## Mean nearest-neighbour distance, ionisation energy, band gap and electron affinity of films that contain sulfur from calculation

Calculations with r2SCAN in the unnamed plane-wave code provided the mean nearest-neighbour distance, ionisation energy, band gap and electron affinity of the 10 films that contain sulfur listed here.

| crystal | crystal structure | film | mean nearest-neighbour distance (Å) | ionisation energy (eV) | band gap (eV) | electron affinity (eV) |
|---|---|---|---|---|---|---|
| Cu2GeS3(100) | Imm2 | 7.5 Å | 2.21 | 5.3 | 0.3 | 4.96 |
| AlAgHg2S4(100) | I-42m | 8.6 Å | 2.32 | 6.5 | 1.8 | 4.70 |
| Cd3SeS2(100) | Imm2 | 8.4 Å | 2.51 | 6.2 | 2.0 | 4.18 |
| Cd3Hg2Se2S3(11-20) | R3m | 4.3 Å | 2.49 | 5.9 | 1.9 | 3.96 |
| ZnAlPS(11-20) | – | 13 Å, P at the surface | 2.30 | 6.0 | 2.2 | 3.88 |
| Sc2TeS2(010) | Immm | 5.1 Å | 2.54 | 5.9 | 2.0 | 3.86 |
| InAgS2(010) | Pna2_1 | 4.1 Å | 2.41 | 6.2 | 2.3 | 3.84 |
| Zn5Te3S2(11-20) | R3m | 6.1 Å | 2.41 | 5.7 | 2.2 | 3.52 |
| YS2(010) | C2/m | 8.5 Å | 2.47 | 5.2 | 2.2 | 3.01 |
| LiCuS(11-20) | P6_3/mmc | 7.8 Å | 2.28 | 5.5 | 2.6 | 2.98 |

The band gap ranges from 0.3 eV for Cu2GeS3(100) to 2.6 eV for LiCuS(11-20). As a tendency, the electron affinity is smaller for the crystals with a larger band gap. InAgS2(010) and YS2(010) run against this tendency. The band gap is 2.3 eV for InAgS2(010) and 2.2 eV for YS2(010), but the electron affinity of InAgS2(010), 3.84 eV, is larger than that of YS2(010), 3.01 eV.